# Density of states near the Fermi level and distance to the site's neighbours calculated for point defects in crystals that contain carbon

The table below lists the density of states near the Fermi level and distance to the site's neighbours of 14 point defects in crystals that contain carbon, all calculated with PBEsol in VASP.

| crystal | crystal structure | defect | DOS within 0.4 eV of the Fermi level (states/eV per atom) | mean distance to neighbours (Å) |
|---|---|---|---|---|
| NbSi3C4 | P3m1 | 6.25% N | 0.27 | 1.9441 |
| TaCrC2 | R-3m | 14.3% Mn | 0.55 | 2.0833 |
| Zn2C | rutile | Pt-doped, cell of 24 atoms | 0.16 | 2.1048 |
| Nb2Mo2CN3 | P3m1 | 25% V | 0.45 | 2.1124 |
| Nb2InC | P6_3/mmc | N-doped, cell of 32 atoms | 0.45 | 2.1657 |
| Hf2Ti3CN4 | I4mm | 10% Zr | 0.36 | 2.2356 |
| ZrC | rock salt | 6.25% Ta | 0.17 | 2.2721 |
| Zr2Hf2CN3 | P3m1 | Sn-doped, cell of 32 atoms | 0.29 | 2.3232 |
| TaNbC | P2/m | 25% Cl, +1% biaxial strain in the (001) plane | 0.49 | 2.3369 |
| GePb2C | R3m | 14.3% N | 0.33 | 2.3999 |
| NbC | rock salt | F-doped, cell of 32 atoms | 0.34 | 2.4459 |
| Nb4SiC3 | P6_3/mmc | 16.7% Sb | 0.43 | 2.8145 |
| Nb2CS2 | – | 12.5% Sb, sheet | 0.30 | 2.8962 |
| Sc3AlC | Pm-3m | 12.5% Ga | 0.36 | 3.1461 |

No clear relation between the distance to the site's neighbours and the density of states near the Fermi level is apparent in this table. Of all entries, Pt-doped Zn2C has the lowest density of states near the Fermi level at 0.16 states/eV per atom, whereas TaCrC2 with 14.3% Mn reaches 0.55 states/eV per atom, the highest density of states near the Fermi level listed.